The table below lists the distance to the site's neighbours, density of states near the Fermi level and change in volume per atom of 10 point defects in crystals that contain ruthenium. All values were calculated with r2SCAN in VASP.

| crystal | crystal structure | defect | mean distance to neighbours (Å) | DOS within 0.4 eV of the Fermi level (states/eV per atom) | change in volume (%) |
|---|---|---|---|---|---|
| ScRu2 | P6_3/mmc | 8.33% Ti | 3.03 | 0.96 | −0.6 |
| VRu | CsCl type | Nb-doped, cell of 32 atoms | 2.70 | 1.40 | 1.3 |
| Nb2Co3Ru3 | P-4m2 | 16.7% Au | 2.70 | 0.91 | 1.4 |
| PtRu3 | Pmm2 | 12.5% Zn | 2.69 | 1.02 | −0.3 |
| Al3Cu4Ru3 | Pm | 25% Pd | 2.68 | 0.59 | 3.2 |
| Ru | hcp | 6.25% V | 2.67 | 0.80 | −0.2 |
| TiRu | CsCl type | 6.25% W | 2.65 | 0.32 | 0.1 |
| TiRuO4 | Cmmm | In-doped, cell of 24 atoms | 2.13 | 0.25 | 2.9 |
| Sr2ZrRuO6 | I4/m | 16.7% N | 2.03 | 0.13 | 0.9 |
| Ir3RuO8 | Cmmm | Ta-doped, cell of 24 atoms | 1.98 | 0.42 | 1.7 |

As a general tendency, the distance to the site's neighbours is larger where the density of states near the Fermi level is higher. Here is one case that does not fit: the density of states near the Fermi level is 0.42 states/eV per atom for Ta-doped Ir3RuO8 and 0.25 states/eV per atom for In-doped TiRuO4, while the distance to the site's neighbours is 1.98 Å for Ta-doped Ir3RuO8 and 2.13 Å for In-doped TiRuO4, so Ta-doped Ir3RuO8 has the smaller distance to the site's neighbours of the two. On average, the density of states near the Fermi level is 0.27 states/eV per atom for the 3 crystals that contain oxygen and 0.86 states/eV per atom for the remaining ones.